# A look at density of states near the Fermi level, degree of spin polarisation near the Fermi level and net spin moment per atom in crystals of space group I4/mmm

The table below gathers 7 crystals of space group I4/mmm and gives their density of states near the Fermi level, degree of spin polarisation near the Fermi level and net spin moment per atom, all calculated with r2SCAN in VASP.

```
crystal   DOS within 0.2 eV of the Fermi level (states/eV per atom)  degree of spin polarisation (%)  net moment per atom (μB)
Ti3Cu4                                                          0.4                             8.59                     0.066
Al2Ni5Pd                                                        0.6                            64.19                     0.214
Ga2NiO4                                                         0.1                            63.25                     0.237
Al3Co4                                                          0.6                            47.48                     0.825
TiCr2Ga5                                                        0.4                            16.36                     0.828
Nd2NiO4                                                         1.4                            76.16                     0.868
CoNi3                                                           1.0                            71.66                     1.014
```

As a rule, crystals with a higher degree of spin polarisation near the Fermi level here also have a higher density of states near the Fermi level, though the pattern is not without exceptions. The trend does not always hold. Ga2NiO4 has a higher degree of spin polarisation near the Fermi level than Ti3Cu4 (63.25 % against 8.59 %), yet its density of states near the Fermi level is lower: 0.1 states/eV per atom compared with 0.4 states/eV per atom. At one end of the range stands Nd2NiO4, whose density of states near the Fermi level of 1.4 states/eV per atom is the highest here. At the other end is Ga2NiO4, with 0.1 states/eV per atom.